### Crystals of space group P4/mmm that contain chlorine compared by effective hole mass, mean nearest-neighbour distance and formation energy

The table below holds calculated values of effective hole mass, mean nearest-neighbour distance and formation energy for 7 crystals of space group P4/mmm that contain chlorine. All of them come from PBEsol runs in GPAW 26.7.0.

```
crystal,hole mass (mₑ),mean nearest-neighbour distance (Å),formation energy (eV/atom)
Cs2SrSnCl6,0.185,2.9956,-1.92
CsNaPb2Cl6,0.174,3.0076,-1.40
Rb2CdPbCl6,0.228,2.8302,-1.48
CsRbSn2Cl6,0.060,2.9722,-1.48
CsKGe2Cl6,0.051,2.7879,-1.37
CsPbBrCl2,0.154,3.0662,-1.50
CsRbGe2Cl6,0.058,2.8100,-1.38
```

CsPbBrCl2 has the largest mean nearest-neighbour distance in the table, 3.0662 Å, and CsKGe2Cl6 the smallest, 2.7879 Å. In most pairs of crystals, the one with the higher formation energy has the smaller mean nearest-neighbour distance. Compare CsNaPb2Cl6 with Rb2CdPbCl6: CsNaPb2Cl6 has the higher formation energy (-1.40 eV/atom versus -1.48 eV/atom) but the larger mean nearest-neighbour distance (3.0076 Å versus 2.8302 Å).